Below are 9 crystals of space group Pm that contain tin with their band gaps, as calculated using GPAW with revPBE. All geometries come from an earlier relaxation with PBEsol. The column for mean atomic mass follows from each formula and is not an output of the calculations. Calculations of this kind do not show whether all of these crystals can be made, and some exist only on paper.

```
crystal	mean atomic mass (u)	band gap (eV)
Ti4Ni4Si2GeSn	56.1	0.0
Ag2PdSn	110.2	0.0
HgSnPb2Te3Se	149.4	0.0
Ge3Sn3N8	49.0	0.8
BaCaSn2O6	51.1	1.0
Ge2SnN4	45.7	1.2
SiGe3Sn2N8	42.5	1.5
Ge5SnN8	42.4	1.6
SiGe4SnN8	39.2	2.0
```

Of the crystals in the table, 5 contain nitrogen. Their mean band gap is 1.4 eV, compared with 0.2 eV for the remainder. Band gap and mean atomic mass tend to move in opposite directions here, with some exceptions. One exception: BaCaSn2O6 has the larger band gap (1.0 eV against 0.8 eV for Ge3Sn3N8), yet its mean atomic mass (51.1 u) is higher than that of Ge3Sn3N8 (49.0 u).